Listed are 15 sheets that contain selenium with their ionisation energy, electron affinity and minimum direct gap, as calculated with PBE+D3(BJ) in VASP 6.6.1.

```
crystal                         form  ionisation energy (eV)  electron affinity (eV)  minimum direct gap (eV)
Re3Te2Se2Br             single layer                    5.75                    5.03                    0.904
Bi2Te2Se     turned 180°, Te over Te                    5.17                    4.47                    0.872
TiSe2           parallel, Se over Se                    5.94                    5.65                    0.701
Y2Te2Se      turned 180°, Te over Te                    5.66                    5.01                    1.311
Hf3TiSe7S               single layer                    5.54                    5.17                    0.374
SnSe2                       4 layers                    5.85                    5.29                    0.862
InCuP2Se6                   2 layers                    5.65                    4.84                    0.809
Bi4Te5Se                single layer                    5.35                    4.43                    1.254
WMo2Se6                 single layer                    5.21                    3.65                    1.562
Ta2Se5                      2 layers                    6.06                    5.43                    0.753
ZnSe                        2 layers                    5.75                    3.78                    1.978
ZrHfSeS3                single layer                    5.99                    5.18                    0.834
Bi2Se3          parallel, Se over Se                    5.69                    5.01                    0.786
Al2SeS                      2 layers                    5.80                    4.05                    2.527
Ga4TeSe2S                   2 layers                    5.22                    3.87                    1.374
```

A larger minimum direct gap tends to go with a smaller electron affinity. The tendency does not hold for Re3Te2Se2Br and InCuP2Se6: the minimum direct gap of Re3Te2Se2Br is larger (0.904 eV against 0.809 eV), while its electron affinity is larger (5.03 eV against 4.84 eV). The minimum direct gap ranges from 0.374 eV for Hf3TiSe7S to 2.527 eV for Al2SeS.